Values of density, band gap and mean nearest-neighbour distance in a set of crystals of space group Fm-3m

We calculated the density, band gap and mean nearest-neighbour distance of 7 crystals of space group Fm-3m with PBEsol+D3(BJ), using GPAW 26.7.0, and list them in the following table. The mean atomic mass is taken from the formulas. It is not an output of the calculations.

```
crystal     density (g/cm³)  band gap (eV)  mean atomic mass (u)  mean nearest-neighbour distance (Å)
Ba2LiBrO6               6.0          0.484                    46                                 2.06
Ba2NaBrO6               5.9          0.752                    47                                 2.07
KBa2BrO6                5.6          1.531                    49                                 2.09
Cs2AgBiBr6              5.2          0.996                   106                                 2.96
Cs2InAgBr6              5.1          0.000                    97                                 2.90
Cs2AgSbCl6              4.1          1.019                    71                                 2.82
Cs2NaAlH6               3.7          2.267                    32                                 2.08
```

Across the table, a higher mean atomic mass and a larger mean nearest-neighbour distance generally occur together. Ba2LiBrO6 runs against this trend: its mean atomic mass is higher than that of Cs2NaAlH6 (46 u against 32 u), yet its mean nearest-neighbour distance is smaller (2.06 Å against 2.08 Å). The largest mean nearest-neighbour distance in the table belongs to Cs2AgBiBr6 (2.96 Å), the smallest mean nearest-neighbour distance to Ba2LiBrO6 (2.06 Å). PBEsol+D3(BJ) tends to give band gaps below the measured values.